The table holds calculated densities of states near the Fermi level. It covers 13 crystals of three elements. The calculations used LDA in SIESTA. The atomic positions and cells were relaxed with PBEsol before this step. The mean atomic mass is taken directly from the formula.

```
crystal          structure  DOS within 0.2 eV of the Fermi level (states/eV per atom)  mean atomic mass (u)
InNiCu2              F-43m                                                       0.41                  75.2
TiNbN2            I4_1/amd                                                       0.45                  42.2
GaSn2Pb2              P2/c                                                       0.44                 144.3
MnFe2Ni5              Pmmm                                                       1.09                  57.5
Ti3TaSi4              Pmmm                                                       0.58                  54.6
Zn2SeS                R-3m                                                       0.18                  60.4
ZrTi3Si4              Pmmm                                                       0.58                  43.4
Ti4CN3                C2/m                                                       0.36                  30.7
ZrHf3Si4              Pmmm                                                       0.43                  92.4
ZrHf2C3              P-3m1                                                       0.14                  80.7
BaVO3     cubic perovskite                                                       0.33                  47.3
NbWO4                 Cmmm                                                       0.50                  56.8
Zr2InNi2            P4/mbm                                                       0.62                  82.9
```

- The density of states near the Fermi level is highest for MnFe2Ni5, 1.09 states/eV per atom, and lowest for ZrHf2C3, 0.14 states/eV per atom.
- The mean atomic mass does not predict the density of states near the Fermi level here. No clear tendency is visible.
- The mean atomic mass is almost equal for MnFe2Ni5 (57.5 u) and NbWO4 (56.8 u). The density of states near the Fermi level is not: 1.09 states/eV per atom against 0.50 states/eV per atom.